Crystals that contain phosphorus: calculated net spin moment per atom, volume per atom and formation energy

Using PBE+U calculations run in VASP 6.6.1, the net spin moment per atom, volume per atom and formation energy were determined for 7 crystals that contain phosphorus. The results are shown below.

| crystal | structure | net moment per atom (μB) | volume per atom (Å³) | formation energy (eV/atom) |
|---|---|---|---|---|
| MnCo2P2O8 | P2_1/c | 0.00 | 11.87 | -2.28 |
| Mn2CdP2O10 | Fddd | 0.40 | 11.36 | -2.12 |
| Ba4GdAs2P2 | Cmce | 0.81 | 32.03 | -1.10 |
| NiAgP2O7 | Cc | 0.09 | 13.89 | -1.98 |
| Li2MnP2O7 | C2/c | 0.00 | 13.28 | -2.66 |
| K2CoP2O7 | P-42_1m | 0.00 | 15.41 | -2.53 |
| EuIrP | P2_13 | 2.33 | 21.19 | -1.02 |

The net spin moment per atom and the formation energy broadly rise together. Where the net spin moment per atom is larger, the formation energy is usually higher too. A counterexample is provided by Mn2CdP2O10, whose net spin moment per atom of 0.40 μB is larger than the 0.09 μB of NiAgP2O7, while its formation energy of -2.12 eV/atom is lower than that of NiAgP2O7, which is -1.98 eV/atom.

These calculations do not settle whether every crystal listed can be made, and some of them have so far existed only on paper.